Crystals that contain gallium: bulk modulus and maximum zone-centre phonon frequency without LO shift

The table lists 11 crystals that contain gallium with their bulk modulus and maximum zone-centre phonon frequency without LO shift, calculated with PET-MAD-S 1.6+D3(BJ) in UPET.

| crystal | structure | bulk modulus (GPa) | max. phonon at Γ, no LO shift (cm⁻¹) |
|---|---|---|---|
| Ga4InAs5 | I-4 | 62.92 | 259 |
| GaBN2 | P-4m2 | 277.70 | 961 |
| YAlGaN3 | Cm | 172.35 | 750 |
| YScGaN3 | Pmmm | 189.12 | 687 |
| GaIn4N5 | R3m | 148.36 | 675 |
| Ga2In2SeS3 | P3m1 | 33.58 | 332 |
| Ga4Tl4Se7S | Pm | 29.57 | 277 |
| Ga5InS6 | Cm | 37.48 | 374 |
| GaIn3Se3S | P3m1 | 31.08 | 287 |
| Ga3In2N5 | I-4m2 | 170.27 | 676 |
| GaInTeSe | P3m1 | 26.83 | 258 |

The highest bulk modulus in the table is found for GaBN2 (277.70 GPa), the lowest for GaInTeSe (26.83 GPa). A tendency is seen for the bulk modulus to be higher in crystals whose maximum zone-centre phonon frequency without LO shift is higher.

Ga2In2SeS3 and Ga4InAs5 run against this. Ga2In2SeS3 has the higher maximum zone-centre phonon frequency without LO shift (332 cm⁻¹ against 259 cm⁻¹), but its bulk modulus, 33.58 GPa, is lower than the 62.92 GPa of Ga4InAs5. A mean bulk modulus of 191.56 GPa is found for the 5 crystals that contain nitrogen, against 36.91 GPa for the rest.